Below are 17 crystals that contain indium with their minimum optical phonon frequency, elastic constant C44, elastic constant C33 and elastic constant C13. All values were calculated in UPET at the PET-MAD-S 1.6 level.

\begin{tabular}{lrrrr}
\hline
crystal & min. optical phonon at Γ (cm⁻¹) & C44 (GPa) & C33 (GPa) & C13 (GPa) \\
\hline
Y3ScGa4In4N12 (P3m1) & 68.7 & 76.08 & 375 & 95 \\
SrInN (P4\_2/mmc) & -206.6 & 33.57 & 77 & 37 \\
In3SbP2 (P3m1) & 39.5 & 23.39 & 107 & 33 \\
Al2In5N7 (R-3m) & 60.9 & 108.38 & 431 & 92 \\
TiInRu2 (P4/mmm) & 120.8 & 66.50 & 284 & 101 \\
GaIn2Sb3 (P3m1) & 35.6 & 21.00 & 87 & 25 \\
AlInB2N4 (R3m) & 96.6 & 75.31 & 653 & 103 \\
In4AsP2N (R3m) & 37.5 & 27.15 & 145 & 42 \\
InBAsN (R3m) & 104.2 & 31.58 & 285 & 54 \\
Sc2InN3 (P-3m1) & 134.3 & 106.94 & 395 & 88 \\
LiY6In (P-6m2) & -34.6 & 15.16 & 74 & 20 \\
GaIn4As3N2 (R3m) & 32.0 & 27.27 & 161 & 46 \\
MgZrInRu (P4mm) & 104.7 & 59.34 & 85 & 65 \\
In7CCl12 (R-3) & -222.0 & 7.89 & 46 & 19 \\
AlGaInSb3 (I4mm) & 33.7 & 21.76 & 82 & 23 \\
InCu2Au (P-3m1) & 66.0 & 55.17 & 186 & 99 \\
InBP2 (P3m1) & 96.8 & 43.15 & 254 & 54 \\
\hline
\end{tabular}

There is a general tendency here for a higher elastic constant C13 to go with a higher minimum optical phonon frequency. Against the trend, AlInB2N4 has a minimum optical phonon frequency of 96.6 cm⁻¹, lower than the 134.3 cm⁻¹ of Sc2InN3, even though its elastic constant C13 of 103 GPa is higher than the 88 GPa of Sc2InN3.

The same happens with InCu2Au against InBAsN. InCu2Au shows the higher elastic constant C13, 99 GPa to 54 GPa, while its minimum optical phonon frequency of 66.0 cm⁻¹ is lower than the 104.2 cm⁻¹ of InBAsN. The highest minimum optical phonon frequency in the table is that of Sc2InN3 (134.3 cm⁻¹), the lowest that of In7CCl12 (−222.0 cm⁻¹).

Negative values in the phonon table stand for imaginary frequencies. These show that the structure is not stable in this form.